## Elastic constant C44 and density of crystals of three elements

Listed here are the elastic constant C44 and density of 6 crystals of three elements. All values were obtained from AM05 calculations run in SIESTA 5.4.2.

```json
[
  {"crystal": "In4Sb3P (P-43m)", "C44 (GPa)": 28.82, "density (g/cm³)": 5.4},
  {"crystal": "Bi2SeO2 (I4/mmm)", "C44 (GPa)": 21.10, "density (g/cm³)": 9.3},
  {"crystal": "Al5AuS8 (F-43m)", "C44 (GPa)": 49.24, "density (g/cm³)": 3.8},
  {"crystal": "ZnSiN2 (P3m1)", "C44 (GPa)": 73.87, "density (g/cm³)": 4.8},
  {"crystal": "Ga2CdS4 (I-4)", "C44 (GPa)": 32.84, "density (g/cm³)": 4.0},
  {"crystal": "NaMgSb (P4/nmm)", "C44 (GPa)": 13.01, "density (g/cm³)": 3.4}
]
```

In this set of crystals, density and elastic constant C44 do not appear to be related in any clear way. Of all entries, Bi2SeO2 has the highest density, at 9.3 g/cm³, while NaMgSb has the lowest density, at 3.4 g/cm³.